Calculated values (PBEsol+SOC, Elk 10.4.9) of the density of states near the Fermi level and Fermi velocity are tabulated for 7 crystals of two elements. The calculations used structures previously relaxed with PBEsol. Values of mean atomic mass follow directly from the chemical formula.

```
crystal             DOS within 0.2 eV of the Fermi level (states/eV per atom)  mean Fermi velocity (×10⁵ m/s)  mean atomic mass (u)
TiSi (Cmmm)                                                              0.54                             4.4                  38.0
RuSi2 (fluorite)                                                         0.73                             5.7                  52.4
MgZr3 (Cu3Au type)                                                       1.04                             2.6                  74.5
ZrSe (rock salt)                                                         0.77                             6.8                  85.1
HfSi (Cmmm)                                                              0.39                             5.0                 103.3
ZnAu (CsCl type)                                                         0.24                            14.9                 131.2
SiPb2 (fluorite)                                                         0.44                             7.2                 147.5
```

The highest Fermi velocity in the table is found for ZnAu (14.9 ×10⁵ m/s), the lowest for MgZr3 (2.6 ×10⁵ m/s). Crystals with a higher mean atomic mass mostly have a higher Fermi velocity as well. Against the tendency, the Fermi velocity of MgZr3 is lower than that of TiSi (2.6 ×10⁵ m/s against 4.4 ×10⁵ m/s), although MgZr3 has the higher mean atomic mass (74.5 u against 38.0 u).